# Crystals of space group P4/mmm: density of states near the Fermi level, degree of spin polarisation near the Fermi level and net spin moment per atom from calculation

The density of states near the Fermi level, degree of spin polarisation near the Fermi level and net spin moment per atom shown for these 8 crystals of space group P4/mmm are calculated values, obtained with PBE in SIESTA 5.4.2. Before these calculations, the crystal structures were relaxed with PBEsol. The mean atomic mass column is read off the formula, not computed in the runs.

| crystal | mean atomic mass (u) | DOS within 0.2 eV of the Fermi level (states/eV per atom) | degree of spin polarisation (%) | net moment per atom (μB) |
|---|---|---|---|---|
| ScFe2BiO6 | 46.2 | 0.53 | 72 | 0.54 |
| Sr2MnCoO6 | 38.5 | 0.57 | 10 | 0.53 |
| Ti2MnFe | 51.6 | 0.59 | 42 | 0.14 |
| TiCo6AgC2 | 53.3 | 0.77 | 55 | 0.16 |
| Fe5Co2Ni2Pd | 62.1 | 1.08 | 74 | 1.88 |
| Fe5Co4Ni | 57.4 | 0.85 | 68 | 2.15 |
| AlFe2Rh | 60.4 | 0.71 | 37 | 1.14 |
| LaMnAu2 | 146.9 | 0.64 | 21 | 1.04 |

No other crystal in the table reaches the density of states near the Fermi level of Fe5Co2Ni2Pd, 1.08 states/eV per atom, and none falls below that of ScFe2BiO6, 0.53 states/eV per atom. Sorting the table by mean atomic mass reveals a broad trend: crystals with a higher mean atomic mass mostly have a higher density of states near the Fermi level too. LaMnAu2 and Fe5Co4Ni do not fit the pattern. The mean atomic mass of LaMnAu2, 146.9 u, is higher than that of Fe5Co4Ni, 57.4 u, but its density of states near the Fermi level is lower: 0.64 states/eV per atom versus 0.85 states/eV per atom.